# Volume per atom, Young's modulus and bulk modulus of crystals of three elements: calculated values

Listed below are 12 crystals of three elements together with their volume per atom, Young's modulus and bulk modulus. These quantities were computed with PBE, and the calculations were run in GPAW.

\begin{tabular}{lrrrr}
\hline
crystal & structure & volume per atom (Å³) & Young's modulus (GPa) & bulk modulus (GPa) \\
\hline
Cs5RbI6 & P2/m & 50.0 & 13.9 & 10 \\
K2LiSb & Cmcm & 36.1 & 21.0 & 15 \\
BaLiBi & P-62m & 34.3 & 39.2 & 26 \\
Cd2TeSe & P3m1 & 32.7 & 37.3 & 40 \\
BaSrCl4 & Pmmn & 31.2 & 32.2 & 32 \\
KNa3Se2 & P-4m2 & 29.8 & 24.4 & 21 \\
Cs3RbF4 & Cmmm & 27.4 & 26.5 & 21 \\
ZrHfSi2 & P4/mmm & 19.4 & 122.1 & 117 \\
LiAl5S8 & F-43m & 18.3 & 97.1 & 76 \\
SiPbC2 & P3m1 & 14.4 & 228.4 & 136 \\
ScTaO4 & I-4m2 & 13.5 & 152.1 & 168 \\
ScTaO4 & Cmmm & 12.2 & 242.4 & 188 \\
\hline
\end{tabular}

The bulk modulus and the Young's modulus vary largely in the same direction: a higher bulk modulus usually coincides with a higher Young's modulus. Cd2TeSe and BaLiBi do not follow the tendency. The bulk modulus is 40 GPa for Cd2TeSe and 26 GPa for BaLiBi, so higher for Cd2TeSe, while the Young's modulus of Cd2TeSe (37.3 GPa) is lower than that of BaLiBi (39.2 GPa). The highest bulk modulus in the table belongs to ScTaO4 (Cmmm), with 188 GPa. The lowest bulk modulus is that of Cs5RbI6, with 10 GPa.